### The minimum optical phonon frequency, longitudinal speed of sound, formation energy and Young's modulus of crystals of space group Pmn2_1

The following table gives the minimum optical phonon frequency, longitudinal speed of sound, formation energy and Young's modulus of 16 crystals of space group Pmn2_1. Every value in it was calculated with PET-OMat-S in UPET 0.3.1.

| crystal | min. optical phonon at Γ (cm⁻¹) | longitudinal speed of sound (km/s) | formation energy (eV/atom) | Young's modulus (GPa) |
|---|---|---|---|---|
| Ti2SiC | 169.62 | 7.805 | -0.53 | 227.6 |
| ZrTiSi2 | 156.20 | 7.208 | -0.84 | 217.8 |
| MnCoP2 | 163.78 | 7.048 | -0.64 | 264.8 |
| Ti2CoNiGe2 | 98.23 | 5.961 | -0.64 | 189.9 |
| Li2MgSiS4 | 81.76 | 5.736 | -1.18 | 46.5 |
| ZrHfC | 51.39 | 5.577 | -0.65 | 235.5 |
| CoPtSi2 | 83.29 | 5.536 | -0.59 | 211.9 |
| FeMoAs2 | 83.37 | 5.287 | -0.15 | 174.5 |
| RuSbAs | 94.99 | 5.208 | -0.26 | 194.0 |
| Sc2SiPb | 58.72 | 4.452 | -0.46 | 98.4 |
| Ga2SbAs | 51.56 | 4.268 | -0.22 | 81.4 |
| BaCaH4 | 60.62 | 4.231 | -0.50 | 49.3 |
| InNiPdSb | 52.62 | 3.809 | -0.29 | 80.2 |
| GaIn2Sb2As | 31.79 | 3.699 | -0.16 | 58.6 |
| AuPdGe2 | 40.92 | 3.544 | -0.19 | 66.3 |
| Ga4CdAu | 16.69 | 2.680 | -0.04 | 22.4 |

I find the highest formation energy for Ga4CdAu, at -0.04 eV/atom, and the lowest for Li2MgSiS4, at -1.18 eV/atom. Where the formation energy is higher, the longitudinal speed of sound is mostly lower. Compare FeMoAs2 and InNiPdSb. The formation energy is -0.15 eV/atom for FeMoAs2 and -0.29 eV/atom for InNiPdSb, the longitudinal speed of sound 5.287 km/s and 3.809 km/s. Here the crystal with the higher formation energy has the higher longitudinal speed of sound, contrary to the trend. Here is another case that does not fit. Compared with Li2MgSiS4, Ti2SiC has the higher formation energy, -0.53 eV/atom against -1.18 eV/atom, and still its longitudinal speed of sound is higher: 7.805 km/s as opposed to 5.736 km/s. Splitting the table into the 3 crystals that contain gallium and the rest, I find mean values of formation energy of -0.14 eV/atom and -0.53 eV/atom.